### Computed Young's modulus and elastic constant C11 of selected crystals that contain arsenic

The table lists the Young's modulus and elastic constant C11 of 9 crystals that contain arsenic, as calculated at the SevenNet-l3i5 level with SevenNet.

\begin{tabular}{lrrr}
\hline
crystal & structure & Young's modulus (GPa) & C11 (GPa) \\
\hline
AlBAs2 & R3m & 86.30 & 107.1 \\
BaPd2AsP & P4mm & 60.46 & 122.3 \\
MgSnAs2 & R3m & 36.36 & 66.4 \\
Na3AsS4 & P-43m & 4.53 & 12.5 \\
Al2Ga3AsP4 & R3m & 98.41 & 135.1 \\
GaInBiAs & P3m1 & 32.42 & 47.6 \\
AlGa3Sb2As2 & P-4m2 & 61.45 & 84.5 \\
Al3InSb3As & R3m & 45.53 & 70.2 \\
Ge3Sn3As8 & R3 & 17.40 & 38.4 \\
\hline
\end{tabular}

A higher elastic constant C11 is, in most cases, accompanied by a higher Young's modulus. BaPd2AsP goes against this: its elastic constant C11 is higher than that of AlBAs2 (122.3 GPa against 107.1 GPa), yet its Young's modulus is lower (60.46 GPa against 86.30 GPa).